Table of surface energy, density of states near the Fermi level and mean nearest-neighbour distance for films that contain lanthanum

The following table gives the surface energy, density of states near the Fermi level and mean nearest-neighbour distance for 9 films that contain lanthanum. The values are results of PBE calculations run in SIESTA 5.4.2.

```
crystal	crystal structure	film	surface energy (J/m²)	DOS within 0.2 eV of the Fermi level (states/eV per atom)	mean nearest-neighbour distance (Å)
LaC2(110)	I4/mmm	11.0 Å	0.6	0.4	1.77
LaIrSi3(100)	I4mm	4.3 Å	1.4	0.7	2.55
LaTiSi2(100)	Pmn2_1	9.3 Å	1.1	0.8	2.62
LaPd2Ge2(100)	I4/mmm	8.8 Å	1.2	0.7	2.65
La2ZnAu(110)	P4/mmm	8.0 Å	1.0	1.1	3.17
LaGa2(11-20)	P6/mmm	10.7 Å	1.2	0.9	2.81
SrLa(11-20)	WC type	5.8 Å	0.7	1.7	3.71
La2BiO2(101)	I4/mmm	7.7 Å	0.8	0.3	2.53
LaCo2B2(100)	I4/mmm	3.6 Å	2.3	0.5	2.09
```

The mean nearest-neighbour distance and the density of states near the Fermi level show a broad tendency to go together. Crystals with a larger mean nearest-neighbour distance mostly also have a higher density of states near the Fermi level. A counterexample is provided by LaPd2Ge2(100) and LaTiSi2(100). The former has the larger mean nearest-neighbour distance, 2.65 Å as opposed to 2.62 Å, but the lower density of states near the Fermi level, 0.7 states/eV per atom as opposed to 0.8 states/eV per atom. Of all crystals listed, SrLa(11-20) shows the highest density of states near the Fermi level (1.7 states/eV per atom). At the other end of the range stands La2BiO2(101), with 0.3 states/eV per atom.